**A comparison of mean nearest-neighbour distance, formation energy and density among crystals of space group Cmme**

This screening covered 8 crystals of space group Cmme. Their mean nearest-neighbour distance, formation energy and density were computed with PBEsol in VASP and are collected in the table. The mean atomic mass is not a calculated result. It follows directly from the chemical formula.

```
crystal	mean nearest-neighbour distance (Å)	formation energy (eV/atom)	density (g/cm³)	mean atomic mass (u)
Mg3SbAs	2.71	-0.34	3.46	53.92
Cd3BiP	2.70	0.14	7.43	115.44
Cd3SbP	2.69	0.14	6.31	97.99
Cd3AsP	2.67	0.14	6.05	88.63
Al4CuPt	2.58	-0.42	6.57	61.09
NiCu3	2.42	0.05	9.30	62.33
CoCu3	2.41	0.08	9.27	62.39
HfCoPdSi2	2.38	-0.78	9.39	80.00
```

Sorting the table by density shows the mean nearest-neighbour distance mostly decreasing as the density increases. The trend has exceptions. Cd3BiP has a higher density than Cd3AsP (7.43 g/cm³ against 6.05 g/cm³), yet its mean nearest-neighbour distance, 2.70 Å, is larger than that of Cd3AsP, 2.67 Å.